Tabulated longitudinal speed of sound and Poisson's ratio of crystals that contain cobalt

The table below lists the longitudinal speed of sound and Poisson's ratio of 19 crystals that contain cobalt, as calculated with PBEsol in the unnamed code.

```
crystal	structure	longitudinal speed of sound (km/s)	Poisson's ratio
CoPtCl6	R-3	4.0	0.2344
MnCoF6	R-3	4.4	0.0776
TaCo2Ag	P4/mmm	5.4	0.2973
CoF2	rutile	5.9	0.3711
LiCoIrSi	F-43m	5.9	0.2698
TiCo2Mo	Cmmm	6.1	0.3676
MnGaCo2	Heusler	6.2	0.3101
ZrCo2	cubic Laves	6.2	0.2926
Mn4Co3Ni	P4/mmm	6.4	0.2834
CoNi2IrSi8	R-3m	6.5	0.3350
VCo2	Immm	6.5	0.3259
Co3IrSi4	R3	6.6	0.3114
Al4CoNi2Rh	Pmmm	6.7	0.3050
MnCoRuSi	F-43m	6.8	0.3135
Al4Co3Ni	Im-3m	6.9	0.2991
Co2RuMo	P4/mmm	7.0	0.2648
Co2P	antifluorite	7.4	0.2956
MnCo	P4/mmm	7.5	0.2346
TiAl5Co	P4/mmm	7.7	0.2290
```

The values of Poisson's ratio do not follow those of longitudinal speed of sound in any recognizable pattern here. Separating the 5 crystals that contain manganese from the rest gives mean Poisson's ratios of 0.2438 and 0.2999, respectively. The highest Poisson's ratio in the table belongs to CoF2 (0.3711). The lowest belongs to MnCoF6 (0.0776).